Computed minimum optical phonon frequency, formation energy and mean nearest-neighbour distance for crystals that contain tungsten

Using UPET at the PET-OMat-S level, I obtained the minimum optical phonon frequency, formation energy and mean nearest-neighbour distance of 8 crystals that contain tungsten, as listed below.

| crystal | structure | min. optical phonon at Γ (cm⁻¹) | formation energy (eV/atom) | mean nearest-neighbour distance (Å) |
|---|---|---|---|---|
| NbAl10W | P312 | 135 | -0.19 | 2.7718 |
| TiWAs2 | Imm2 | 138 | -0.42 | 2.5670 |
| LuW6Sn6 | P6/mmm | 43 | 0.21 | 2.8801 |
| W2Mo2Si7Ge | P4mm | 81 | -0.35 | 2.6123 |
| TaAl10W | P312 | 119 | -0.16 | 2.7707 |
| AlGaW6 | Pm-3 | 106 | 0.05 | 2.5667 |
| W2SiGe | Pmmm | -130 | 0.35 | 2.5871 |
| Ti2InW | P4/mmm | 115 | -0.18 | 2.7911 |

The formation energy ranges from -0.42 eV/atom for TiWAs2 up to 0.35 eV/atom for W2SiGe. In most cases, the crystal with the higher formation energy has the lower minimum optical phonon frequency. One counterexample is TaAl10W compared with W2Mo2Si7Ge. Its formation energy is higher (-0.16 eV/atom versus -0.35 eV/atom), while its minimum optical phonon frequency is higher (119 cm⁻¹ versus 81 cm⁻¹). I should point out how to read the minus sign in the phonon table. A negative frequency there marks an imaginary one, which tells us that this form of the structure is not stable.